The table below lists the calculated density of states near the Fermi level and distance to the site's neighbours of 11 point defects in crystals that contain carbon, obtained with PBEsol in the unnamed plane-wave code.

| crystal | crystal structure | defect | DOS within 0.4 eV of the Fermi level (states/eV per atom) | mean distance to neighbours (Å) |
|---|---|---|---|---|
| Mo2C | P-31m | Nb-doped, cell of 27 atoms | 0.62 | 2.138 |
| W2C | P-31m | Cr-doped, cell of 27 atoms | 0.58 | 2.005 |
| Ni3C | R-3c | Au-doped, cell of 32 atoms | 0.57 | 2.097 |
| NbC | rock salt | S-doped, cell of 54 atoms | 0.37 | 2.431 |
| Nb2Si3C5 | Imm2 | 20% B | 0.35 | 2.101 |
| TaNbC2 | C2/m | 12.5% Mo | 0.34 | 2.225 |
| HfTiCN | R-3m | 12.5% B | 0.32 | 2.240 |
| Hf2Ta3NbC6 | Pm | B-doped, cell of 24 atoms | 0.28 | 2.282 |
| Zr5C3N2 | R-3m | Ti-doped, cell of 30 atoms | 0.24 | 2.245 |
| HfC | rock salt | Bi-doped, cell of 32 atoms | 0.22 | 2.411 |
| Hf4TiC5 | R-3m | Sc-doped, cell of 30 atoms | 0.17 | 2.306 |

Next, set density of states near the Fermi level against distance to the site's neighbours. On the whole, the crystals with a higher density of states near the Fermi level are those with a smaller distance to the site's neighbours. S-doped NbC runs against this trend. Its density of states near the Fermi level is higher than that of Ti-doped Zr5C3N2 (0.37 states/eV per atom against 0.24 states/eV per atom), yet its distance to the site's neighbours is larger (2.431 Å against 2.245 Å). Of all entries, S-doped NbC shows the largest distance to the site's neighbours (2.431 Å), while Cr-doped W2C shows the smallest (2.005 Å). Splitting the table helps. For the 4 crystals that contain hafnium, the mean distance to the site's neighbours is 2.310 Å, and for the remaining ones it is 2.177 Å.